Crystals of space group P3m1 and their calculated minimum optical phonon frequency, formation energy and volume per atom

For 11 crystals of space group P3m1, the following table gives the minimum optical phonon frequency, formation energy and volume per atom as calculated with PET-MAD-S 1.6 in UPET 0.3.1.

\begin{tabular}{lrrr}
\hline
crystal & min. optical phonon at Γ (cm⁻¹) & formation energy (eV/atom) & volume per atom (Å³) \\
\hline
TaVSi & 145.55 & 0.045 & 15.636 \\
YGaN2 & 123.63 & -1.026 & 14.864 \\
Ga2SbP & 60.59 & -0.279 & 24.447 \\
Ga3SbAsP & 53.23 & -0.346 & 23.880 \\
Pb2SbBr & 44.84 & -0.437 & 38.634 \\
AlGa4InP6 & 42.90 & -0.504 & 21.183 \\
Mg2Hg2TeSe3 & 19.54 & -0.773 & 29.729 \\
Zn3Cd3Te4Se2 & 19.02 & -0.625 & 29.680 \\
AlGa4AsN6 & -31.94 & -0.504 & 11.879 \\
TaNbAs2 & -42.41 & 0.043 & 18.790 \\
TaAl2W & -79.16 & 0.070 & 16.301 \\
\hline
\end{tabular}

The minimum optical phonon frequency is highest for TaVSi, at 145.55 cm⁻¹, and lowest for TaAl2W, at −79.16 cm⁻¹. Across the table, the formation energy gives no clear indication of the minimum optical phonon frequency.

The table lists imaginary phonon frequencies as negative numbers. Any negative value therefore marks a structure that is not stable in this form.